This table holds calculated values of the maximum gap near the Fermi level and substitution energy for 9 indium-doped crystals that contain germanium, obtained with r2SCAN in GPAW.

```
crystal,crystal structure,defect,max. gap near the Fermi level (eV),substitution energy (eV)
GeC,R3m,"In-doped, cell of 30 atoms",2.008,2.368
Mg2Ge,antifluorite,"In-doped, cell of 48 atoms",0.271,1.224
Ge2SiN4,spinel,"In-doped, cell of 28 atoms",1.506,2.896
SiGeO4,Cmmm,"In-doped, cell of 24 atoms",3.686,3.378
GeSiC2,P-4m2,"In-doped, cell of 32 atoms",1.652,2.730
Ge2SnTe3,Cm,"In-doped, cell of 24 atoms",0.237,-0.090
TiGeO4,Cmmm,"In-doped, cell of 24 atoms",1.988,2.219
SiGe,I-4m2,"In-doped, cell of 30 atoms",0.587,0.933
ZnCu2GeS4,I-4,"In-doped, cell of 32 atoms",0.938,-0.368
```

The substitution energy ranges from -0.368 eV for In-doped ZnCu2GeS4 to 3.378 eV for In-doped SiGeO4. Crystals with a higher substitution energy tend to have a larger maximum gap near the Fermi level as well, though the relation is not strict. An exception is In-doped Mg2Ge: its substitution energy of 1.224 eV is higher than that of In-doped ZnCu2GeS4 (-0.368 eV), while its maximum gap near the Fermi level of 0.271 eV is smaller than that of In-doped ZnCu2GeS4 (0.938 eV). Of the crystals in the table, 4 contain silicon. Their mean substitution energy is 2.484 eV, that of the others 1.071 eV.